Listed below are 13 crystals of space group P3m1 with their volume per atom and minimum direct gap. All values were computed with PBEsol using VASP 6.6.1.

| crystal | volume per atom (Å³) | minimum direct gap (eV) |
|---|---|---|
| La3AlO6 | 14.4 | 2.83 |
| ScGaBN3 | 10.4 | 2.72 |
| Mg3ZnSe4 | 25.2 | 1.87 |
| LaInO3 | 14.2 | 1.59 |
| CdPbSeS | 31.3 | 1.47 |
| Sr2SbCl | 38.5 | 1.23 |
| ScGa2InN4 | 13.1 | 1.11 |
| SrSnO3 | 13.7 | 1.02 |
| Ag2BrCl | 27.1 | 0.94 |
| Si15Ge | 20.2 | 0.86 |
| BaGaSnH | 23.1 | 0.32 |
| In6AsP5 | 25.8 | 0.26 |
| MgGeN2 | 12.0 | 0.19 |

Of the crystals listed, Sr2SbCl has the largest volume per atom (38.5 Å³) and ScGaBN3 the smallest (10.4 Å³). No trend linking volume per atom to minimum direct gap is evident in the data. The volume per atom of La3AlO6, 14.4 Å³, is close to that of LaInO3, 14.2 Å³. Their minimum direct gap differs markedly, 2.83 eV against 1.59 eV.